# Results for crystals of three elements: volume per atom, basal-plane Drude plasma energy and maximum atomic spin moment

For 7 crystals of three elements, the volume per atom, basal-plane Drude plasma energy and maximum atomic spin moment were calculated with PBE in VASP. The values are collected in the following table.

```
crystal           volume per atom (Å³)  basal-plane Drude plasma energy (eV)  max. spin moment of an atom (μB)
Al2FeCo3 (P-3m1)                  11.6                                   4.1                               2.7
FeNi2Ir (P-3m1)                   12.4                                   6.2                               2.7
Co2AgIr (P3m1)                    13.7                                   6.1                               1.8
HfCrC2 (R-3m)                     10.6                                   4.4                               1.7
Ti2AlCo (P4/mmm)                  14.7                                   3.4                               0.4
CoNiCu (I4mm)                     11.3                                   6.1                               1.7
TiAl2Co (R-3m)                    14.6                                   4.0                               0.8
```

- The basal-plane Drude plasma energy and the maximum atomic spin moment tend to rise together: where the basal-plane Drude plasma energy is higher, the maximum atomic spin moment is mostly larger too.
- One counterexample is CoNiCu, whose basal-plane Drude plasma energy of 6.1 eV is higher than that of Al2FeCo3 (4.1 eV). Its maximum atomic spin moment of 1.7 μB is nevertheless smaller than the 2.7 μB found for Al2FeCo3.
- With 6.2 eV, the basal-plane Drude plasma energy of FeNi2Ir is the highest in the table. That of Ti2AlCo, 3.4 eV, is the lowest.